Here are 10 point defects in crystals that contain indium together with their change in volume per atom and distance to the site's neighbours. These values are calculated, not measured: the method is PET-OMat-S, and the program is UPET.

| crystal | crystal structure | defect | change in volume (%) | mean distance to neighbours (Å) |
|---|---|---|---|---|
| InGaZnO4 | R3m | W-doped, cell of 28 atoms | -0.01 | 2.1880 |
| AlIn2AsP2 | P3m1 | Si-doped, cell of 24 atoms | 0.76 | 2.5112 |
| In6Sb5As | P-4m2 | Si-doped, cell of 24 atoms | -1.57 | 2.6605 |
| YGa4InN6 | Cm | 5.56% C | 0.47 | 2.1403 |
| Ti2InN | P6_3/mmc | Se-doped, cell of 32 atoms | 4.80 | 2.3852 |
| Ga5InP6 | P3m1 | Ge-doped, cell of 36 atoms | 0.13 | 2.3853 |
| AlGa3In4N8 | Cm | Pb-doped, cell of 32 atoms | 1.28 | 2.2569 |
| In2Ge2O7 | Fd-3m | Si-doped, cell of 44 atoms | -1.25 | 1.8191 |
| YSc2In2N5 | R3m | 20% C | 2.18 | 2.4222 |
| Al3InBAs5 | R3m | Pb-doped, cell of 40 atoms | 0.64 | 2.7175 |

If we sort the crystals by distance to the site's neighbours, the change in volume per atom values come out in no recognisable order.